The maximum zone-centre phonon frequency without LO shift, formation energy and lattice parameter a given here for 10 crystals of space group P4mm that contain palladium are computed values. They come from PET-MAD-S 1.6 calculations carried out with UPET.

```
crystal      max. phonon at Γ, no LO shift (cm⁻¹)  formation energy (eV/atom)  a (Å)
BaPd2SeC                                   369.61                      −0.272   3.89
MgV3Cu3Pd                                  358.11                       0.076   3.79
V3ZnCu3Pd                                  288.90                      −0.043   3.72
YPd3Ge                                     284.80                      −0.792   4.08
V3InCu3Pd                                  280.23                       0.016   3.81
BaPd2SbP                                   256.62                      −0.825   4.30
BaPd2GeP                                   228.85                      −0.778   4.36
La2Ga4Pd3Ir                                206.70                      −0.881   4.39
Ag3Au2Pd3                                  183.08                      −0.073   4.05
La2Pd3IrPb4                                176.90                      −0.517   4.79
```

There is an inverse tendency between lattice parameter a and maximum zone-centre phonon frequency without LO shift. Crystals with a larger lattice parameter a mostly show a lower maximum zone-centre phonon frequency without LO shift. An example against the trend is BaPd2SeC. Its lattice parameter a of 3.89 Å exceeds the 3.72 Å of V3ZnCu3Pd. Its maximum zone-centre phonon frequency without LO shift of 369.61 cm⁻¹ is nonetheless higher than that of V3ZnCu3Pd, which is 288.90 cm⁻¹.